## Calculated mean nearest-neighbour distance and surface energy of films with (100) faces

For 13 films with (100) faces, the mean nearest-neighbour distance and surface energy were calculated with UPET at the PET-OMat-S level and are given in the table.

```
crystal,crystal structure,film,mean nearest-neighbour distance (Å),surface energy (J/m²)
TaRe(100),Cmmm,7.9 Å,2.648,3.4
HfSiSe(100),P4/nmm,7.2 Å,2.628,1.5
RhTe2(100),Pnnm,10.8 Å,2.598,0.7
Ni4Pt3(100),C2/m,10.7 Å,2.506,2.5
WP(100),I4_1md,8.0 Å,2.417,2.2
Al3In2P5(100),Imm2,6.0 Å,2.398,0.8
NiPtSiGe(100),P2_1,4.9 Å,2.376,0.6
GeSe2(100),Fdd2,9.8 Å,2.367,0.2
NiRuSi2(100),P2_1,13.7 Å,2.349,2.3
NiSi(100),Pnma,13.0 Å,2.286,2.0
LiFeP(100),P4/nmm,3.6 Å,2.278,1.4
HfTiN(100),Cmmm,13.9 Å,2.130,1.9
Si3C(100),Pmn2_1,10.0 Å,1.874,1.2
```

A clear trend of the mean nearest-neighbour distance with the surface energy is not found for these crystals. Of all crystals in the table, TaRe(100) has the largest mean nearest-neighbour distance, at 2.648 Å. Si3C(100) has the smallest, at 1.874 Å.